## Computed surface energy and mean nearest-neighbour distance across films with (010) faces

We report here the surface energy and mean nearest-neighbour distance of 9 films with (010) faces. Each value comes from a SevenNet-l3i5 calculation run in SevenNet.

```
crystal           crystal structure   film  surface energy (J/m²)  mean nearest-neighbour distance (Å)
W3Mo(010)                      Immm  6.7 Å                   2.91                               2.6806
Ga2In2SbAs3(010)                 Cm  4.2 Å                   0.33                               2.5251
HfTiSi2(010)                 P2_1/m  7.3 Å                   1.89                               2.5197
Nb6AsP5(010)                   Imm2  5.0 Å                   2.45                               2.4806
ZnHg2Se2S(010)                   Cm  8.5 Å                   0.18                               2.4458
AlGa2InP4(010)                   Cm  7.9 Å                   0.64                               2.3726
BaSrCuO3(010)                  Imm2  8.1 Å                   0.68                               2.1401
ZrTiMo2C4(010)                 C2/m  6.2 Å                   2.38                               2.0521
NbRuO4(010)                    Cmmm  9.9 Å                   0.81                               2.0035
```

No clear connection between the surface energy and the mean nearest-neighbour distance can be seen in these data. Among these crystals, W3Mo(010) has the largest mean nearest-neighbour distance (2.6806 Å), while NbRuO4(010) has the smallest (2.0035 Å).